Here are the calculated electron affinity, minimum direct gap and ionisation energy for 12 films with (110) faces that contain germanium, obtained with PBEsol in GPAW.

| crystal | crystal structure | film | electron affinity (eV) | minimum direct gap (eV) | ionisation energy (eV) |
|---|---|---|---|---|---|
| Ge3Sn(110) | C2/m | 11.9 Å, H-capped | 3.928 | 0.47 | 4.4 |
| GeSn(110) | zinc blende | 10.8 Å, H-capped | 3.928 | 0.54 | 4.4 |
| SiGe(110) | zinc blende | 9.8 Å, H-capped | 3.508 | 0.98 | 4.5 |
| Ge(110) | diamond | 6.0 Å, H-capped | 3.432 | 1.45 | 4.6 |
| SiGe2Sn(110) | I-42d | 6.2 Å, H-capped | 3.393 | 1.38 | 4.7 |
| SiGe3(110) | C2/m | 7.6 Å, H-capped | 3.250 | 1.71 | 4.8 |
| Ga2GeS(110) | I-42d | 15.8 Å | 4.058 | 0.91 | 4.9 |
| CdGeAs2(110) | I-42d | 16.8 Å | 4.423 | 0.53 | 5.0 |
| ZnGeP2(110) | I-42d | 7.7 Å | 4.705 | 1.04 | 5.3 |
| GeS2(110) | I-42d | 13.8 Å | 4.670 | 1.97 | 6.6 |
| Ge2N2O(110) | Cmc2_1 | 4.9 Å | 4.719 | 2.17 | 6.7 |
| GeO2(110) | I-42d | 5.4 Å | 5.717 | 2.31 | 8.0 |

Of the crystals, 3 contain tin. Their mean ionisation energy is 4.5 eV, that of the others 5.6 eV. There is a tendency for the ionisation energy to be higher in crystals whose electron affinity is larger. An exception is Ge3Sn(110): its electron affinity is larger than that of SiGe3(110) (3.928 eV against 3.250 eV), yet its ionisation energy is lower (4.4 eV against 4.8 eV).